Crystals that contain sodium: elastic constant C33, Drude plasma energy and elastic constant C12

Here you will find 7 crystals that contain sodium, each with its elastic constant C33, Drude plasma energy and elastic constant C12 as calculated in VASP at the PBEsol level.

```
crystal  structure  C33 (GPa)  Drude plasma energy (eV)  C12 (GPa)
NaCu2       P6/mmm       12.7                       6.5       51.6
NaAlSi      P4/nmm       67.0                       2.0       50.3
NaHg2       P6/mmm       45.5                       6.7       33.5
NaTiS2        R-3m      111.8                       3.4       32.7
Na2Zn       I4/mcm       59.2                       5.3       12.8
Na2Tl       P6/mmm       52.2                       5.6       11.9
NaBi        P4/mmm       51.4                       7.3       10.6
```

The Drude plasma energy ranges from 2.0 eV for NaAlSi up to 7.3 eV for NaBi. As a rule, the Drude plasma energy goes down as the elastic constant C33 goes up, though not in every case. NaBi and NaCu2 go against this: NaBi has an elastic constant C33 of 51.4 GPa and NaCu2 one of 12.7 GPa, but the Drude plasma energy is 7.3 eV for NaBi and 6.5 eV for NaCu2, so that of NaBi is higher.